**Table of Poisson's ratio, elastic constant C33 and volume per atom for crystals of space group R3 that contain oxygen**

The table lists Poisson's ratio, elastic constant C33 and volume per atom for 10 crystals of space group R3 that contain oxygen. All values were calculated at the MACE-MPA-0 level with MACE.

```
crystal	Poisson's ratio	C33 (GPa)	volume per atom (Å³)
CsNiP3O9	0.225	101	16.6
NiPbBi2O6	0.321	106	14.2
LaRu2SbO6	0.381	128	12.6
SrHfFe2O6	0.321	184	12.3
GaFeBi2O6	0.305	134	12.9
Nb2GeO6	0.247	84	14.1
ScIn3O6	0.318	210	12.9
Ti2GaCuO6	0.345	249	10.6
ScRuBi2O6	0.315	99	13.5
ZnPbBi2O6	0.378	92	14.7
```

Crystals with a larger volume per atom tend to have a lower elastic constant C33. CsNiP3O9 and Nb2GeO6 do not follow this tendency. The volume per atom of CsNiP3O9 is larger (16.6 Å³ vs. 14.1 Å³), yet its elastic constant C33 is higher than that of Nb2GeO6 (101 GPa vs. 84 GPa). Among the crystals listed, volume per atom is largest for CsNiP3O9 and smallest for Ti2GaCuO6, with 16.6 Å³ and 10.6 Å³ respectively.